This table collects 7 chlorine-doped crystals. Their substitution energy and maximum gap near the Fermi level were calculated with Quantum ESPRESSO at the PBE level.

```
crystal   crystal structure                             defect  substitution energy (eV)  max. gap near the Fermi level (eV)
Mg2Zn3O5               C2/m         Cl-doped, cell of 30 atoms                      4.10                                 1.5
Ta2O5                  Cmmm         Cl-doped, cell of 28 atoms                      3.49                                 2.4
ZrHf3O8                Pmm2         Cl-doped, cell of 24 atoms                      5.09                                 3.7
WS2                       –  Cl-doped, sheet, cell of 36 atoms                      1.66                                 1.6
ZnCd3Te4              P-43m         Cl-doped, cell of 32 atoms                      0.24                                 0.6
Zn2CdS3                  R3         Cl-doped, cell of 24 atoms                      1.22                                 1.4
CuBS2                 I-42d         Cl-doped, cell of 32 atoms                      1.45                                 1.0
```

The substitution energy spans from 0.24 eV for Cl-doped ZnCd3Te4 up to 5.09 eV for Cl-doped ZrHf3O8. Crystals with a larger maximum gap near the Fermi level tend to have a higher substitution energy as well, though not in every case. The trend does not hold for Cl-doped Ta2O5 and Cl-doped Mg2Zn3O5. Cl-doped Ta2O5 has a larger maximum gap near the Fermi level than Cl-doped Mg2Zn3O5 (2.4 eV and 1.5 eV). Its substitution energy of 3.49 eV is still lower than the 4.10 eV of Cl-doped Mg2Zn3O5. If you split the table, the 3 crystals that contain oxygen come to a mean substitution energy of 4.23 eV, compared with 1.14 eV for the rest.

The defects are neutral, and their energies are for atoms exchanged with the pure elements.